Calculated formation energies of crystals of space group Pmm2

The table lists the formation energies of 8 crystals of space group Pmm2, calculated with r2SCAN in VASP. Of the listed quantities, the mean atomic mass is the one that does not depend on the calculations, since the formula determines it.

```
crystal       mean atomic mass (u)  formation energy (eV/atom)
Ge7Pb                         89.5                      0.0922
AlCu6Bi                       77.2                      0.0506
La6LuSc                      131.7                      0.0476
In2Ni3Cu3                     74.5                     −0.0447
TaZn2SbAs4                    91.6                     −0.0546
Ta2NbWSi4                     93.9                     −0.2036
TiAl3                         32.2                     −0.2656
Zn2Cd2TeSe2S                  84.1                     −0.7243
```

With 0.0922 eV/atom, the formation energy of Ge7Pb is the highest in the table. The formation energy of Zn2Cd2TeSe2S, −0.7243 eV/atom, is the lowest. No clear connection between the formation energy and the mean atomic mass can be read from this table.